# Crystals that contain calcium: calculated density and effective electron mass

This table holds calculated values, not measured ones: the density and effective electron mass of 13 crystals that contain calcium, obtained with r2SCAN in VASP.

| crystal | density (g/cm³) | electron mass (mₑ) |
|---|---|---|
| CaZrPb2O6 (P4mm) | 7.15 | 0.29 |
| SrCaHf2O6 (P4mm) | 7.01 | 0.61 |
| CaPb3F8 (Pm-3m) | 6.91 | 1.90 |
| CaY4CdSe8 (F-43m) | 4.54 | 0.32 |
| CaGaGeH (P3m1) | 4.35 | 0.27 |
| Ca3SnSe4 (Pmmm) | 4.30 | 0.17 |
| CaY2Se4 (spinel) | 4.12 | 0.51 |
| CaCdC2O6 (P2_1/c) | 3.71 | 0.77 |
| CaSi2O5 (C2/c) | 3.63 | 0.46 |
| Ca2AsI (P3m1) | 3.39 | 0.76 |
| NaCaYCu2S4 (P-42m) | 3.18 | 0.36 |
| CaMg2N2 (P-3m1) | 2.96 | 0.25 |
| KCaF3 (cubic perovskite) | 2.62 | 0.56 |

The effective electron mass ranges from 0.17 mₑ for Ca3SnSe4 to 1.90 mₑ for CaPb3F8. The effective electron mass and the density do not appear to be related in any clear way here.